## Crystals that contain silicon: minimum direct gaps

Using GPAW and the r2SCAN method, we computed the minimum direct gaps for 11 crystals that contain silicon, and the table gathers them in one place. Unlike the other columns, the mean atomic mass requires no calculation of the crystal. The formula alone fixes it.

| crystal | structure | minimum direct gap (eV) | mean atomic mass (u) |
|---|---|---|---|
| InAgSi2O6 | I-42m | 1.785 | 37 |
| Zn2SiGeP4 | Pc | 1.619 | 44 |
| MgZnSi2As4 | I-4 | 1.492 | 56 |
| SiGe2Sn3N8 | Pm | 1.502 | 46 |
| HfSi5N8 | Pm | 3.485 | 31 |
| Y2Si2O7 | Fd-3m | 5.681 | 31 |
| ZrSi3O8 | P3m1 | 5.050 | 25 |
| HfTiSi2O8 | P2 | 3.183 | 34 |
| TiSiO4 | P2_1/c | 1.923 | 23 |
| SiGeO4 | Cmmm | 3.957 | 27 |
| Si7Sn | I-42m | 0.831 | 39 |

The mean atomic mass and the minimum direct gap are broadly linked in an inverse way, in that crystals with a higher mean atomic mass mostly show a smaller minimum direct gap. Compare Y2Si2O7 and TiSiO4: the mean atomic mass is higher for Y2Si2O7 (31 u, against 23 u), while the minimum direct gap is larger (5.681 eV, against 1.923 eV). Of the crystals in the table, 6 contain oxygen. Their mean minimum direct gap is 3.596 eV, against 1.786 eV for the others. Of all the crystals in the table, Y2Si2O7 has the largest minimum direct gap, at 5.681 eV, and Si7Sn has the smallest, at 0.831 eV.